### Calculated density of states near the Fermi level and lattice parameter a for crystals of space group Immm that contain carbon

The table covers 9 crystals of space group Immm that contain carbon. For each one it lists the density of states near the Fermi level and lattice parameter a, as calculated in Quantum ESPRESSO with PBEsol.

```
crystal   DOS within 0.2 eV of the Fermi level (states/eV per atom)  a (Å)
TiNb2C3                                                        0.33   3.11
Sc3IrC4                                                        0.33   3.41
Zr2Hf3C5                                                       0.14   3.28
Ti2NbCN2                                                       0.36   3.03
ZrTi2C3                                                        0.15   3.13
Sc3NiC4                                                        0.28   3.41
ZrTa2C3                                                        0.29   3.18
Sc3CoC4                                                        0.38   3.40
Sc3FeC4                                                        0.38   3.36
```

Take Sc3NiC4 and Sc3CoC4. Their lattice parameters a are close, 3.41 Å and 3.40 Å, while their densities of states near the Fermi level are clearly apart, 0.28 states/eV per atom and 0.38 states/eV per atom. The lattice parameter a and the density of states near the Fermi level of these crystals do not follow each other in any clear way. The 3 crystals that contain titanium have a mean lattice parameter a of 3.09 Å. For the others the mean is 3.34 Å.